**Point defects in crystals that contain zinc: distance to the site's neighbours, change in volume per atom and maximum gap near the Fermi level**

For 17 point defects in crystals that contain zinc, the distance to the site's neighbours, change in volume per atom and maximum gap near the Fermi level were calculated with r2SCAN in VASP. The results are listed in the table below.

```
crystal      crystal structure                      defect  mean distance to neighbours (Å)  change in volume (%)  max. gap near the Fermi level (eV)
Mg3ZnO4                  Pm-3m  Al-doped, cell of 32 atoms                             1.94                  0.80                                 2.7
Mg2Zn2Se3S                P3m1   N-doped, cell of 32 atoms                             2.02                 -3.10                                 2.5
BaZnSO                    Cmcm                    12.5% In                             2.14                  2.25                                 2.1
ZnGeO3                     R-3  Cd-doped, cell of 40 atoms                             2.15                  2.06                                 3.0
HfZn2SnO6                   R3  Cd-doped, cell of 40 atoms                             2.16                  1.49                                 3.2
ZnS                     P6_3mc                     4.17% F                             2.23                 -0.66                                 1.8
ZnGeN2                    R-3m  Li-doped, cell of 28 atoms                             2.24                 -0.74                                 1.7
ZnAg2SnS4                  I-4  Ge-doped, cell of 32 atoms                             2.24                 -1.68                                 1.1
Mg4Zn3O7                   R3m                    8.33% Ag                             2.26                  1.93                                 1.7
Zn2SeS                   I-42m                       25% P                             2.32                  0.11                                 2.1
Zn5TeSe2S2               I-4m2                      20% Al                             2.35                  1.98                                 1.4
Zn3CdTe2Se2                 Pm   P-doped, cell of 32 atoms                             2.36                 -1.16                                 1.2
Cu2ZnSnS4                I-42m  Mn-doped, cell of 32 atoms                             2.40                  2.20                                 0.3
Zn4Se3S                     Cm                    16.7% As                             2.41                 -0.31                                 1.6
MgZnSi2As4                 I-4                      25% Ga                             2.44                  1.31                                 1.4
MgZn2O3                     R3                    16.7% Cl                             2.46                 13.31                                 2.0
Zn2TeSe                  P-4m2  Cl-doped, cell of 32 atoms                             2.66                  1.27                                 1.4
```

In most of the table, where the maximum gap near the Fermi level is larger, the distance to the site's neighbours is smaller. The tendency does not hold for MgZn2O3 with 16.7% Cl and Ge-doped ZnAg2SnS4. The maximum gap near the Fermi level of MgZn2O3 with 16.7% Cl, 2.0 eV, is larger than that of Ge-doped ZnAg2SnS4, 1.1 eV, but its distance to the site's neighbours, 2.46 Å, is larger than the 2.24 Å of Ge-doped ZnAg2SnS4. The distance to the site's neighbours ranges from 1.94 Å for Al-doped Mg3ZnO4 to 2.66 Å for Cl-doped Zn2TeSe. The mean distance to the site's neighbours is 2.46 Å for the 3 crystals that contain tellurium and 2.24 Å for all others.